## Table of calculated work function and density of states near the Fermi level for films that contain molybdenum

The following table contains 8 films that contain molybdenum. For each, the work function and density of states near the Fermi level were computed with PBE in SIESTA. The geometries were taken from an earlier relaxation carried out with LDA.

| crystal | crystal structure | film | work function (eV) | DOS within 0.2 eV of the Fermi level (states/eV per atom) |
|---|---|---|---|---|
| Nb2W3Mo2(100) | C2/m | 4.9 Å | 3.396 | 1.36 |
| TiTaNbMo3(010) | Cmm2 | 4.5 Å | 4.196 | 1.05 |
| TiTaWMo(010) | Cmm2 | 4.5 Å | 4.300 | 1.03 |
| Nb2W2Mo(100) | C2/m | 6.5 Å | 2.948 | 0.99 |
| NbMo5(010) | Cmmm | 6.7 Å | 4.407 | 0.96 |
| Ti3Mo2Si5(010) | – | 10 Å, Mo at the surface | 4.017 | 0.88 |
| WMoN2(11-20) | P6_3/mmc | 7.0 Å | 4.043 | 0.56 |
| TiMoN2(10-10) | P-3m1 | 4.9 Å | 3.927 | 0.51 |

No clear relation between the density of states near the Fermi level and the work function can be seen in this table. For the 4 crystals that contain tungsten, the work function averages 3.672 eV. The corresponding figure for the other crystals is 4.137 eV.